Calculations with SevenNet-0 in SevenNet were carried out for 9 crystals that contain silver, and the resulting density, bulk modulus and maximum zone-centre phonon frequency without LO shift are tabulated below. No calculation is needed for the mean atomic mass, which is determined by the formula of each crystal.

```
crystal	structure	density (g/cm³)	bulk modulus (GPa)	mean atomic mass (u)	max. phonon at Γ, no LO shift (cm⁻¹)
Cu2AgPt	P2/m	12.301	148	107.5	222.7
NiAgPd4Sn2	Pmmm	10.506	136	103.7	167.0
NiAgRu2	P4mm	10.838	190	92.2	323.8
PrAl2Ag2	P4/nmm	6.505	72	82.1	307.0
InAg3O2	R-3m	7.047	55	78.4	452.8
NiCu2Ag	Cm	9.290	134	73.4	241.4
Co2CuAg	P-6m2	9.109	145	72.3	249.4
MgAg	P3m1	5.644	56	66.1	253.3
Li2Ta3NbAg2O12	R3	7.322	104	52.9	890.4
```

If the crystals are compared pairwise, the one with the higher bulk modulus mostly also has the higher density. An exception to this is found in NiAgRu2 and Cu2AgPt. The bulk modulus of NiAgRu2 is higher (190 GPa against 148 GPa), yet its density is lower, at 10.838 g/cm³ compared with 12.301 g/cm³. The 3 crystals that contain nickel have a mean bulk modulus of 153 GPa, whereas the mean for the others is 97 GPa. Of the crystals listed, NiAgRu2 has the highest bulk modulus (190 GPa), while InAg3O2 has the lowest bulk modulus (55 GPa).